Calculated shear modulus, Poisson's ratio, volume per atom and formation energy for 6 crystals of space group C2 that contain sulfur follow. Method: PET-OMat-S+D3(BJ), program: UPET 0.3.1.

| crystal | shear modulus (GPa) | Poisson's ratio | volume per atom (Å³) | formation energy (eV/atom) |
|---|---|---|---|---|
| SeS5 | 10.4 | 0.234 | 23.45 | -0.0803 |
| ZnCdAs2S6 | 17.6 | 0.265 | 21.70 | -0.2994 |
| Zn6TeS5 | 31.2 | 0.305 | 20.75 | -0.7658 |
| Cu4SiCS6 | 20.2 | 0.352 | 17.28 | -0.1521 |
| Mg6TeS5 | 16.5 | 0.363 | 23.74 | -1.3683 |
| Hg6TeS5 | 12.8 | 0.385 | 27.33 | -0.1662 |

Volume per atom ranges from 17.28 Å³ for Cu4SiCS6 to 27.33 Å³ for Hg6TeS5. A larger volume per atom generally goes with a lower shear modulus, though not in every case. Compare Zn6TeS5 and Cu4SiCS6: volume per atom is 20.75 Å³ and 17.28 Å³, shear modulus is 31.2 GPa and 20.2 GPa. So Zn6TeS5 has the larger volume per atom but the higher shear modulus. For the 3 crystals that contain tellurium, the mean volume per atom comes to 23.94 Å³. The other crystals give 20.81 Å³.